### Densities of states near the Fermi level across a set of crystals of space group P3m1 that contain carbon

Using VASP with LAK, I calculated the densities of states near the Fermi level of 9 crystals of space group P3m1 that contain carbon, as listed below. I used structures that had been relaxed beforehand with rev-vdW-DF2. Unlike the other columns, the mean atomic mass came from the formula alone.

| crystal | mean atomic mass (u) | DOS within 0.2 eV of the Fermi level (states/eV per atom) |
|---|---|---|
| Zr2Si3GeC4 | 38.7 | 0.14 |
| Si3GePb2C4 | 61.9 | 0.14 |
| Si3GeSn2C4 | 44.2 | 0.15 |
| Si4GeC3 | 27.6 | 0.17 |
| B2TeC | 40.3 | 0.20 |
| GeSn4C3 | 72.9 | 0.21 |
| Si3SnC2 | 37.8 | 0.21 |
| Ge3Sn2C3 | 61.4 | 0.28 |
| Ta2Si3GeC4 | 56.7 | 0.41 |

Across these crystals, knowing the mean atomic mass told little about the density of states near the Fermi level. Si3GePb2C4 and Ge3Sn2C3 had nearly the same mean atomic mass (61.9 u and 61.4 u) but clearly different density of states near the Fermi level: 0.14 states/eV per atom against 0.28 states/eV per atom.